**Results for ruthenium-doped crystals: distance to the site's neighbours, change in volume per atom and gap between filled and empty levels**

For 11 ruthenium-doped crystals I calculated the distance to the site's neighbours, change in volume per atom and gap between filled and empty levels with r2SCAN, using VASP 6.6.1, and the following table sets out the results.

| crystal | crystal structure | defect | mean distance to neighbours (Å) | change in volume (%) | gap between filled and empty levels (eV) |
|---|---|---|---|---|---|
| CoSb3 | Im-3 | Ru-doped, cell of 32 atoms | 2.59 | 1.333 | 0.00 |
| InP | zinc blende | Ru-doped, cell of 32 atoms | 2.28 | -1.880 | 0.00 |
| In2AsP | R3m | Ru-doped, cell of 28 atoms | 2.34 | -1.691 | 0.00 |
| HfCoBi | half-Heusler | Ru-doped, cell of 24 atoms | 2.72 | 1.822 | 0.00 |
| AlGa2In2P5 | R3m | Ru-doped, cell of 30 atoms | 2.29 | -0.563 | 0.00 |
| Cu2O | Pn-3m | Ru-doped, cell of 24 atoms | 1.99 | 0.975 | 0.06 |
| PbSe | rock salt | Ru-doped, cell of 54 atoms | 2.63 | -1.740 | 0.22 |
| FeSi | P2_13 | Ru-doped, cell of 32 atoms | 2.57 | 1.555 | 0.28 |
| PbTe | rock salt | Ru-doped, cell of 32 atoms | 2.79 | -1.971 | 0.52 |
| Si | diamond | Ru-doped, cell of 54 atoms | 2.32 | -0.196 | 0.58 |
| SrCaOsH6 | F-43m | Ru-doped, cell of 36 atoms | 1.71 | -0.278 | 2.76 |

If there is a connection between distance to the site's neighbours and gap between filled and empty levels in these crystals, the table does not show it clearly.